We calculated the transverse speed of sound and Young's modulus of 10 crystals of space group P3m1 using MACE-MPA-0 as implemented in MACE. The table below collects the values.

```json
[
  {"crystal": "GeSn3C2", "transverse speed of sound (km/s)": 1.9, "Young's modulus (GPa)": 60.8},
  {"crystal": "InAuPd2Sn", "transverse speed of sound (km/s)": 1.5, "Young's modulus (GPa)": 64.4},
  {"crystal": "SrZrCO", "transverse speed of sound (km/s)": 2.3, "Young's modulus (GPa)": 64.8},
  {"crystal": "SrMgCuAs2", "transverse speed of sound (km/s)": 2.4, "Young's modulus (GPa)": 65.5},
  {"crystal": "Al8Sb3As3P2", "transverse speed of sound (km/s)": 2.9, "Young's modulus (GPa)": 81.5},
  {"crystal": "LaGdTeO2", "transverse speed of sound (km/s)": 2.4, "Young's modulus (GPa)": 109.7},
  {"crystal": "ScGaN2", "transverse speed of sound (km/s)": 3.1, "Young's modulus (GPa)": 113.1},
  {"crystal": "Al2Co2Cu", "transverse speed of sound (km/s)": 2.9, "Young's modulus (GPa)": 128.6},
  {"crystal": "Ni7Si2Ge2", "transverse speed of sound (km/s)": 2.5, "Young's modulus (GPa)": 133.2},
  {"crystal": "AlCoCu", "transverse speed of sound (km/s)": 2.9, "Young's modulus (GPa)": 147.7}
]
```

Broadly, the crystals with the higher Young's moduli were also those with the higher transverse speeds of sound. A counterexample came from Ni7Si2Ge2 and Al8Sb3As3P2: with 133.2 GPa the Young's modulus of Ni7Si2Ge2 was higher than the 81.5 GPa of Al8Sb3As3P2, but its transverse speed of sound of 2.5 km/s was lower than 2.9 km/s. Averaged over the 3 crystals that contain aluminium, the transverse speed of sound came to 2.9 km/s. For the others it was 2.3 km/s. At one end of the range was ScGaN2, with a transverse speed of sound of 3.1 km/s. At the other was InAuPd2Sn, with 1.5 km/s. Although the Young's modulus of InAuPd2Sn (64.4 GPa) was close to that of SrZrCO (64.8 GPa), their transverse speeds of sound differed markedly, at 1.5 km/s and 2.3 km/s. Whether every one of these crystals could be made was not something the calculations could answer. Some were known only on paper.